The formation energy, c-axis product of resistivity and mean free path and c-axis Drude plasma energy of crystals that contain aluminium

For 7 crystals that contain aluminium, the table gives the formation energy, c-axis product of resistivity and mean free path and c-axis Drude plasma energy as AM05 calculations in VASP 6.6.1 yield them. The mean atomic mass does not come from the calculations but follows directly from the formula.

| crystal | structure | mean atomic mass (u) | formation energy (eV/atom) | c-axis product of resistivity and mean free path (×10⁻¹⁶ Ω m²) | c-axis Drude plasma energy (eV) |
|---|---|---|---|---|---|
| AlB2 | P6/mmm | 16.2 | -0.072 | 6.8 | 10.2 |
| AlP2 | P6/mmm | 29.6 | 0.279 | 6.2 | 9.8 |
| Al3Ag | I4/mmm | 47.2 | 0.016 | 7.3 | 9.7 |
| AlAu2 | I4/mmm | 140.3 | -0.353 | 14.1 | 6.4 |
| Al2NiRu | P4/mmm | 53.4 | -0.684 | 17.4 | 4.6 |
| AlRe2 | I4/mmm | 133.1 | -0.255 | 13.8 | 4.4 |
| TiAl3 | I4/mmm | 32.2 | -0.411 | 15.2 | 4.0 |

At the top of the range in c-axis product of resistivity and mean free path stands Al2NiRu with 17.4 ×10⁻¹⁶ Ω m². At the bottom stands AlP2 with 6.2 ×10⁻¹⁶ Ω m². A higher formation energy usually goes with a smaller c-axis product of resistivity and mean free path, although the trend is not strict. Al3Ag and AlB2 run against this trend: Al3Ag has the higher formation energy (0.016 eV/atom against -0.072 eV/atom), yet its c-axis product of resistivity and mean free path is larger, 7.3 ×10⁻¹⁶ Ω m² against 6.8 ×10⁻¹⁶ Ω m².